### Change in volume per atom, maximum atomic spin moment and distance to the site's neighbours of point defects in crystals that contain phosphorus

The table below lists change in volume per atom, maximum atomic spin moment and distance to the site's neighbours for 8 point defects in crystals that contain phosphorus, calculated with PBE in VASP 6.6.1.

| crystal | crystal structure | defect | change in volume (%) | max. spin moment of an atom (μB) | mean distance to neighbours (Å) |
|---|---|---|---|---|---|
| Sr2ZnP2 | Ibam | Si-doped, cell of 30 atoms | 0.83 | 0.15 | 2.4957 |
| LiP5 | Pna2_1 | Ge-doped, cell of 24 atoms | 1.12 | 0.27 | 2.4230 |
| LiCdPO4 | C2 | Tl-doped, +1.6% biaxial strain in the (110) plane, cell of 35 atoms | 1.35 | 0.29 | 2.4210 |
| LiCuPO4 | P-1 | F-doped, cell of 28 atoms | 0.85 | 0.56 | 1.6440 |
| RuP2 | Pnnm | 25% Co | -2.42 | 0.57 | 2.3117 |
| Cs2TiPS | Pmmm | Se-doped, cell of 25 atoms | 2.22 | 1.11 | 2.7994 |
| Fe2P | P-62m | Cl-doped, cell of 27 atoms | 0.11 | 2.24 | 2.3332 |
| Mn2P | P-62m | 16.7% Se | 2.91 | 2.77 | 2.5175 |

In most pairs of crystals, the one with the larger change in volume per atom also has the larger distance to the site's neighbours. Compare Tl-doped LiCdPO4 and Si-doped Sr2ZnP2: Tl-doped LiCdPO4 has the larger change in volume per atom (1.35 %, 0.83 %), yet its distance to the site's neighbours of 2.4210 Å is smaller than that of Si-doped Sr2ZnP2, 2.4957 Å. Values of distance to the site's neighbours range from 1.6440 Å for F-doped LiCuPO4 to 2.7994 Å for Se-doped Cs2TiPS. The 3 crystals that contain lithium have a mean distance to the site's neighbours of 2.1627 Å. The others average 2.4915 Å.